The table lists 9 crystals of four elements with their bulk modulus, volume per atom, formation energy and minimum optical phonon frequency, all calculated with PBE+D3(BJ) in the unnamed plane-wave code.

```
crystal,bulk modulus (GPa),volume per atom (Å³),formation energy (eV/atom),min. optical phonon at Γ (cm⁻¹)
BiSbS2I2 (Pmn2_1),22.1,29.4,-0.60,28.3
GaInTeSe (R3m),26.3,29.4,-0.34,42.4
Ga3InTe2Se2 (P3m1),27.9,28.3,-0.37,20.0
ZrHfSnSe6 (P312),32.1,25.0,-0.95,38.7
CdHgTeS (P3m1),45.1,30.1,-0.27,18.3
AgBiAsI (R3m),45.8,27.5,-0.17,52.8
WSnSeS3 (P3m1),48.4,20.2,-0.43,30.8
WMoSe2S2 (Pm),60.7,18.6,-0.80,123.1
InBAsN (P-6m2),65.3,18.0,0.50,-85.6
```

On the whole, the bulk modulus falls as the volume per atom rises: where the volume per atom is larger, the bulk modulus tends to be lower. CdHgTeS and Ga3InTe2Se2 go the other way. Although the volume per atom of CdHgTeS is larger (30.1 Å³ versus 28.3 Å³), its bulk modulus of 45.1 GPa is higher than the 27.9 GPa found for Ga3InTe2Se2. Taking only the 3 crystals that contain tellurium, the mean volume per atom comes to 29.3 Å³, against 23.1 Å³ for the remaining ones. The phonon frequencies below follow the common convention that an imaginary frequency is printed as a negative number. If such a value occurs, the structure is unstable in the form shown.